# Table of density and volume per atom for crystals that contain silicon

The density and volume per atom of 8 crystals that contain silicon were calculated with PBE in the unnamed code and are tabulated below.

| crystal | density (g/cm³) | volume per atom (Å³) |
|---|---|---|
| Ru4Si3 (P6/mmm) | 8.652 | 13.4 |
| Si2Bi2S (P-3m1) | 5.340 | 31.5 |
| GaSi (Cmcm) | 4.575 | 17.8 |
| Si3Sb (I4/mmm) | 4.541 | 18.8 |
| CdSiP2 (I-42d) | 3.879 | 21.7 |
| Si4C3 (P3m1) | 3.074 | 11.4 |
| Si3B4 (P-6) | 2.187 | 13.8 |
| Si2Cl (R-3m) | 2.119 | 23.9 |

Volume per atom and density are not clearly related in these crystals. The density of a crystal equals its mean atomic mass divided by its volume per atom. With the mass in u and the volume in Å³, multiplying by 1.6605 gives g/cm³.